The table below lists elastic constant C13 and elastic constant C12 for 6 crystals that contain sulfur, calculated with PET-MAD-S 1.6+D3(BJ) in UPET 0.3.1.

```
crystal            C13 (GPa)  C12 (GPa)
Zr4SeS7 (P3m1)         11.00      25.53
HfSn4Se2S8 (P3m1)      11.58      39.13
Sn3SeS5 (P3m1)         13.14      43.38
Al2CS (P3m1)           31.83      61.25
LiGaS2 (I-42d)         42.09      32.58
Cu2HgSiS4 (I-42m)      65.99      72.18
```

Elastic constant C13 tends to follow elastic constant C12: the entries with a higher elastic constant C12 mostly show a higher elastic constant C13. Sn3SeS5 goes against this: its elastic constant C12 is higher than that of LiGaS2 (43.38 GPa against 32.58 GPa), yet its elastic constant C13 is lower (13.14 GPa against 42.09 GPa). The 3 crystals that contain selenium have a mean elastic constant C13 of 11.91 GPa, the rest a mean of 46.64 GPa.